Here we have calculated the minimum direct gaps for 8 crystals that contain scandium, using PBE as the method and GPAW 26.7.0 with local orbitals as the program, and collected the results in a table. The mean atomic mass in the table is not a result of the calculations. It follows directly from the chemical formula.

<table>
<tr><th>crystal</th><th>minimum direct gap (eV)</th><th>mean atomic mass (u)</th></tr>
<tr><td>Sc2GeTe4 (I-4m2)</td><td>0.321</td><td>96.1</td></tr>
<tr><td>Sc2GeTe3Se (Imm2)</td><td>0.447</td><td>89.2</td></tr>
<tr><td>ScAlSb2 (R3m)</td><td>1.267</td><td>78.9</td></tr>
<tr><td>ScAgTeS (P1)</td><td>1.268</td><td>78.1</td></tr>
<tr><td>ScTaPb2O6 (Amm2)</td><td>2.841</td><td>73.6</td></tr>
<tr><td>ScInN2 (Cm)</td><td>1.506</td><td>46.9</td></tr>
<tr><td>ScInCu2O4 (P-3m1)</td><td>0.917</td><td>43.9</td></tr>
<tr><td>ScPO4 (I4_1/amd)</td><td>4.505</td><td>23.3</td></tr>
</table>

Reading down the column, we find that the minimum direct gap is largest for ScPO4, at 4.505 eV, and smallest for Sc2GeTe4, at 0.321 eV. There is a clear inverse trend between the mean atomic mass and the minimum direct gap. On the whole, the crystals with a higher mean atomic mass show a smaller minimum direct gap.

We should not expect the rule to hold for every pair. For ScAgTeS and ScInCu2O4, the mean atomic mass values are 78.1 u and 43.9 u, so ScAgTeS has the higher one, but the minimum direct gap values are 1.268 eV and 0.917 eV, and the minimum direct gap of ScAgTeS is larger. If we separate the crystals that contain oxygen from the others, we find a mean minimum direct gap of 2.754 eV for these 3 and 0.962 eV for the remaining ones.